For 21 films with (11-20) faces, the band gap and ionisation energy given below were calculated at the PBE level using VASP. All calculations start from geometries previously relaxed with LDA.

| crystal | crystal structure | film | band gap (eV) | ionisation energy (eV) |
|---|---|---|---|---|
| SiGe2Sn(11-20) | P3m1 | 8.2 Å, H-capped | 1.3 | 4.7 |
| YSc2AlN4(11-20) | R3m | 7.9 Å | 0.6 | 3.2 |
| MgSnTeS(11-20) | R3m | 6.1 Å | 1.4 | 4.8 |
| CdHgSeS(11-20) | P3m1 | 4.2 Å | 1.9 | 5.6 |
| Pb2TeSe(11-20) | R-3m | 8.8 Å | 0.9 | 4.7 |
| SbAs(11-20) | R3m | 6.1 Å | 0.2 | 4.6 |
| LiAsO3(11-20) | R-3 | 9.6 Å | 3.0 | 7.4 |
| Y3C2Br(11-20) | P-3m1 | 7.2 Å | 0.4 | 2.6 |
| YScAlN3(11-20) | P3m1 | 6.3 Å | 1.4 | 3.3 |
| MgSnSeS(11-20) | R3m | 5.9 Å | 1.7 | 4.8 |
| NaNbO3(11-20) | R3c | 10.8 Å | 2.7 | 6.5 |
| LiNbO3(11-20) | R3c | 10.1 Å | 3.2 | 6.9 |
| Y2Ga5In3N10(11-20) | – | 8 Å, Y at the surface | 1.3 | 3.6 |
| NaAlSeS(11-20) | R3m | 9.0 Å | 1.9 | 4.8 |
| MgSnN2(11-20) | R3m | 10.1 Å | 0.2 | 4.9 |
| Al2CO(11-20) | P-6m2 | 8.6 Å | 2.4 | 5.1 |
| NaCNO(11-20) | R3m | 6.9 Å | 4.6 | 6.2 |
| MgGeO3(11-20) | R-3 | 4.9 Å | 2.8 | 6.8 |
| AlBAs2(11-20) | R3m | 16.4 Å | 0.2 | 4.6 |
| Al2InSb3(11-20) | P3m1 | 4.4 Å | 1.3 | 5.0 |
| AlGaSbAs(11-20) | P3m1 | 4.1 Å | 1.6 | 5.3 |

- As a rule, though not without exception, the crystals with a higher ionisation energy also show a larger band gap.
- The tendency does not hold for MgSnN2(11-20) compared with YScAlN3(11-20). Although the ionisation energy of MgSnN2(11-20) is higher, 4.9 eV as opposed to 3.3 eV, its band gap of 0.2 eV is smaller than the 1.4 eV of YScAlN3(11-20).
- Of the crystals listed, 6 contain oxygen. Their mean band gap is 3.1 eV, while that of the others is 1.1 eV.